Calculated values of work function and mean nearest-neighbour distance: single layers

Listed here are 16 single layers together with their work function and mean nearest-neighbour distance, as calculated in SIESTA 5.4.2 at the WC level.

```
crystal     work function (eV)  mean nearest-neighbour distance (Å)
TiS2                     5.705                               2.4151
VSe2                     5.155                               2.4974
ReMoSe4                  4.564                               2.5334
WTe2                     4.450                               2.7436
ZrSnTe4                  5.270                               2.9079
NbSnS4                   6.161                               2.5060
TaMoSe4                  5.601                               2.5712
HfTeS                    4.747                               2.6456
CoNiO4                   7.789                               1.8641
ZrNbWS6                  5.980                               2.4586
V2SnS6                   5.871                               2.4108
ZrHfSn2Te8               5.104                               2.8956
NbWMoS6                  5.858                               2.4169
MnCrO4                   7.190                               1.9016
HfVSe2S2                 5.583                               2.4646
TaMoSe2S2                5.037                               2.4808
```

The work function and the mean nearest-neighbour distance tend to move in opposite directions across the table. ZrSnTe4 does not follow this pattern: its mean nearest-neighbour distance is larger than that of ReMoSe4 (2.9079 Å against 2.5334 Å), yet its work function is larger (5.270 eV against 4.564 eV).

The work function is largest for CoNiO4, at 7.789 eV, and smallest for WTe2, at 4.450 eV. Splitting the table, the 4 crystals that contain tellurium give a mean work function of 4.893 eV, while the others give 5.875 eV.